The maximum gap near the Fermi level and substitution energy of 19 gallium-doped crystals were computed in VASP 6.6.1 at the PBEsol level and are listed here.

| crystal | crystal structure | defect | max. gap near the Fermi level (eV) | substitution energy (eV) |
|---|---|---|---|---|
| MnNiF4 | Cmmm | Ga-doped, cell of 24 atoms | 0.827 | -1.3 |
| ZnCu2GeS4 | I-42m | Ga-doped, cell of 40 atoms | 0.521 | -0.7 |
| MgCdHgS3 | P3m1 | Ga-doped, cell of 24 atoms | 0.811 | -0.5 |
| In2O3 | Ia-3 | Ga-doped, cell of 40 atoms | 1.045 | -0.4 |
| Cd2AsP3 | C2 | Ga-doped, cell of 24 atoms | 0.325 | 0.4 |
| MgZnO2 | Amm2 | Ga-doped, cell of 24 atoms | 1.320 | 0.9 |
| Zn3CdTe2Se2 | Pm | Ga-doped, cell of 32 atoms | 0.525 | 1.0 |
| Si2SnO6 | C2 | Ga-doped, cell of 36 atoms | 3.284 | 1.2 |
| HfGeO4 | Cmmm | Ga-doped, −0.8% biaxial strain in the (010) plane, cell of 24 atoms | 2.171 | 1.3 |
| MnCO3 | R-3c | Ga-doped, cell of 40 atoms | 0.811 | 1.3 |
| GeSn3O8 | P2 | Ga-doped, cell of 24 atoms | 1.372 | 1.6 |
| HfTiSi2C4 | P3m1 | Ga-doped, cell of 32 atoms | 0.888 | 2.0 |
| CaCdC2O6 | R-3 | Ga-doped, cell of 40 atoms | 3.382 | 2.8 |
| MnSi2O5 | C2/c | Ga-doped, cell of 32 atoms | 1.219 | 3.1 |
| SrSiO3 | cubic perovskite | Ga-doped, cell of 40 atoms | 2.938 | 3.2 |
| HfSiO4 | Cmmm | Ga-doped, cell of 24 atoms | 2.112 | 3.3 |
| AlF3 | R-3c | Ga-doped, cell of 32 atoms | 6.958 | 3.9 |
| Mg2SiSnN4 | I-4 | Ga-doped, +3% biaxial strain in the (001) plane, cell of 32 atoms | 1.927 | 4.1 |
| LuNbSi2O8 | I-4m2 | Ga-doped, cell of 36 atoms | 2.766 | 5.9 |

At 5.9 eV, the substitution energy of Ga-doped LuNbSi2O8 is the highest in the set, and at -1.3 eV, that of Ga-doped MnNiF4 is the lowest. Crystals with a larger maximum gap near the Fermi level mostly have a higher substitution energy as well.

Ga-doped Si2SnO6 and Ga-doped MnSi2O5 run against this tendency: Ga-doped Si2SnO6 has the larger maximum gap near the Fermi level (3.284 eV against 1.219 eV), yet its substitution energy is lower, 1.2 eV against 3.1 eV. Likewise, the maximum gap near the Fermi level of Ga-doped CaCdC2O6 is larger than that of Ga-doped Mg2SiSnN4, 3.382 eV against 1.927 eV, yet the substitution energy of Ga-doped CaCdC2O6 is lower, 2.8 eV against 4.1 eV. A mean substitution energy of 3.3 eV holds for the 7 crystals that contain silicon. The remaining ones average 0.9 eV.

Only neutral defects are considered. Atoms are exchanged with the pure elements in the energies given.